This table covers 17 crystals that contain oxygen. Their minimum direct gaps were obtained from calculations with AM05 in ABINIT. A relaxation with PBE preceded these calculations and supplied the crystal structures. The mean atomic mass is determined by the formula and is independent of the calculations.

| crystal | structure | minimum direct gap (eV) | mean atomic mass (u) |
|---|---|---|---|
| ZrTiPb2O6 | P4/mmm | 1.7 | 65 |
| AuHO2 | Pmn2_1 | 1.7 | 57 |
| CaHfSO2 | P4/mmm | 2.8 | 57 |
| TaSbO5 | Pm | 1.7 | 55 |
| SnO2 | I4_1/amd | 1.5 | 50 |
| LaNbO4 | P-4m2 | 2.1 | 49 |
| HfSiO4 | Cmmm | 1.8 | 45 |
| TiGe2SnO6 | P4/mmm | 1.9 | 41 |
| GeO2 | P4_12_12 | 3.3 | 35 |
| TiGeO3 | cubic perovskite | 2.1 | 34 |
| YAlO3 | I4/mcm | 3.7 | 33 |
| Sr2SiCO6 | R32 | 3.5 | 31 |
| NbPO5 | P4/nmm | 3.5 | 29 |
| AlAsO4 | I-4 | 4.3 | 28 |
| Si3SnO8 | Cmmm | 3.0 | 28 |
| SiO2 | P4_2/mnm | 5.0 | 20 |
| AlNO4 | I-4 | 6.3 | 17 |

Of all entries, the largest minimum direct gap belongs to AlNO4 (6.3 eV) and the smallest minimum direct gap to SnO2 (1.5 eV). A larger minimum direct gap tends to go with a lower mean atomic mass, although not in every case. Take CaHfSO2 and HfSiO4. The minimum direct gap of CaHfSO2 is larger, 2.8 eV against 1.8 eV, but its mean atomic mass, 57 u, is higher than that of HfSiO4, 45 u. Of the entries, 3 contain aluminium. Their minimum direct gap averages 4.8 eV, against 2.5 eV for the others.